Calculations with PBE0@PBE in GPAW gave the band gap, electron affinity and ionisation energy of 8 single layers. The table shows the results. The geometries come from an earlier relaxation with PBE.

| crystal | band gap (eV) | electron affinity (eV) | ionisation energy (eV) |
|---|---|---|---|
| BiSb5S9 | 1.749 | 4.769 | 6.519 |
| WMoSe4 | 2.678 | 3.084 | 5.762 |
| BiSbTeSe2 | 1.867 | 4.389 | 6.256 |
| SiGeAsP | 2.920 | 3.323 | 6.243 |
| PbO | 4.234 | 1.538 | 5.772 |
| WMoTe4 | 2.207 | 3.069 | 5.276 |
| WMoS4 | 2.971 | 3.449 | 6.420 |
| MgSnO2 | 3.705 | 2.329 | 6.034 |

The electron affinity ranges from 1.538 eV for PbO to 4.769 eV for BiSb5S9. The electron affinity tends to follow the ionisation energy. When the ionisation energy is higher, the electron affinity is mostly larger. PbO and WMoTe4 break the pattern. The ionisation energy is 5.772 eV for PbO and 5.276 eV for WMoTe4. The electron affinity is 1.538 eV for PbO and 3.069 eV for WMoTe4, so that of PbO is smaller. WMoSe4 and PbO match closely in ionisation energy (5.762 eV, 5.772 eV). Yet the electron affinity of WMoSe4 is 3.084 eV, while that of PbO is 1.538 eV.